Calculated minimum direct gap, effective hole mass and effective electron mass of crystals that contain cadmium

The table lists the minimum direct gap, effective hole mass and effective electron mass of 9 crystals that contain cadmium, calculated with r2SCAN in GPAW.

| crystal | structure | minimum direct gap (eV) | hole mass (mₑ) | electron mass (mₑ) |
|---|---|---|---|---|
| ZnCd5Se5S | Cm | 1.136 | 0.28 | 0.106 |
| MgHfCdGeO6 | R3 | 3.710 | 1.99 | 0.352 |
| CdCS3 | R-3c | 1.663 | 0.92 | 0.525 |
| Na2CdSe2O6 | R-3m | 4.446 | 4.51 | 0.694 |
| MgCdHg2S4 | Pmm2 | 1.104 | 0.33 | 0.138 |
| GaInCdSe4 | I-4 | 1.654 | 0.34 | 0.153 |
| CdPbTeS | R3m | 1.226 | 0.46 | 0.195 |
| CdAg2HgAs2S6 | P1 | 1.744 | 1.07 | 0.508 |
| MgZn8CdSe10 | P3m1 | 1.541 | 0.51 | 0.138 |

Among the listed crystals, minimum direct gap is largest for Na2CdSe2O6 (4.446 eV) and smallest for MgCdHg2S4 (1.104 eV). Crystals with a larger minimum direct gap tend to have a larger effective hole mass. ZnCd5Se5S deviates from this trend: its minimum direct gap (1.136 eV) exceeds that of MgCdHg2S4 (1.104 eV), yet its effective hole mass (0.28 mₑ) is smaller than that of MgCdHg2S4 (0.33 mₑ). For the subset of 5 crystals that contain sulfur, the mean minimum direct gap is 1.375 eV. For the remaining crystals it is 2.838 eV.